Calculated densities of states near the Fermi level for crystals that contain silicon

For 12 crystals that contain silicon, the table gives the densities of states near the Fermi level as calculated with WC. The calculations were run in FLEUR. The structures used here come from an earlier relaxation with PBEsol, not with the method used for these values. The mean atomic mass needs no calculation of this kind, since it follows from the formula of each crystal.

| crystal | structure | mean atomic mass (u) | DOS within 0.2 eV of the Fermi level (states/eV per atom) |
|---|---|---|---|
| Si3Pb | R3m | 72.86 | 0.1 |
| Co2NiSi6 | P-3m1 | 38.34 | 0.2 |
| Rh3Si2 | P-3m1 | 72.98 | 0.2 |
| TiNbSi4 | F222 | 42.19 | 0.3 |
| Hf2Ti2Si3Ge | Pm | 76.20 | 0.3 |
| WSiC2 | P3m1 | 58.99 | 0.3 |
| Ti2SiGe | C2/m | 49.11 | 0.5 |
| CoNiSi2 | P4/mmm | 43.45 | 0.5 |
| TiMoSi2 | P2_1/m | 50.00 | 0.6 |
| VSi3 | I4/mmm | 33.80 | 0.8 |
| TiTaSi | P3m1 | 85.63 | 0.9 |
| NdPd2Si2 | I4/mmm | 82.65 | 3.3 |

Knowing the mean atomic mass of one of these crystals doesn't tell you much about its density of states near the Fermi level. The density of states near the Fermi level ranges from 0.1 states/eV per atom for Si3Pb to 3.3 states/eV per atom for NdPd2Si2.